# Results for crystals that contain arsenic: isotopically pure lattice thermal conductivity at 300 K and mean nearest-neighbour distance

For 10 crystals that contain arsenic I calculated the isotopically pure lattice thermal conductivity at 300 K and mean nearest-neighbour distance with PET-OMat-S+D3(BJ), using UPET, and the following table sets out the results.

```
crystal,structure,"lattice thermal conductivity at 300 K, single isotopes (W/(m K))",mean nearest-neighbour distance (Å)
Ga5AsP4,Imm2,42.87,2.37
Al2GaAsP2,I-4m2,42.74,2.38
Al2GaAs3,P3m1,40.24,2.45
RuAs2,Pnnm,36.98,2.44
Al4Sb2AsP,I-42m,30.14,2.47
Ga3As2P,I-4m2,28.30,2.42
Al2InAs3,I-4m2,19.94,2.49
Al2InAs3,P3m1,19.25,2.48
Ga2BiAs,P-4m2,8.42,2.57
CdPbAs2,I-42d,3.60,2.67
```

As a rough rule, the larger the mean nearest-neighbour distance, the lower the isotopically pure lattice thermal conductivity at 300 K, with some exceptions. Compare Al2GaAs3 and Ga3As2P. The mean nearest-neighbour distance is 2.45 Å for Al2GaAs3 and 2.42 Å for Ga3As2P, the isotopically pure lattice thermal conductivity at 300 K 40.24 W/(m K) and 28.30 W/(m K). Here the crystal with the larger mean nearest-neighbour distance has the higher isotopically pure lattice thermal conductivity at 300 K, contrary to the trend. Of the crystals in the table, Ga5AsP4 has the highest isotopically pure lattice thermal conductivity at 300 K (42.87 W/(m K)) and CdPbAs2 the lowest (3.60 W/(m K)). The mean isotopically pure lattice thermal conductivity at 300 K is 36.01 W/(m K) for the 4 crystals that contain phosphorus and 21.41 W/(m K) for all others.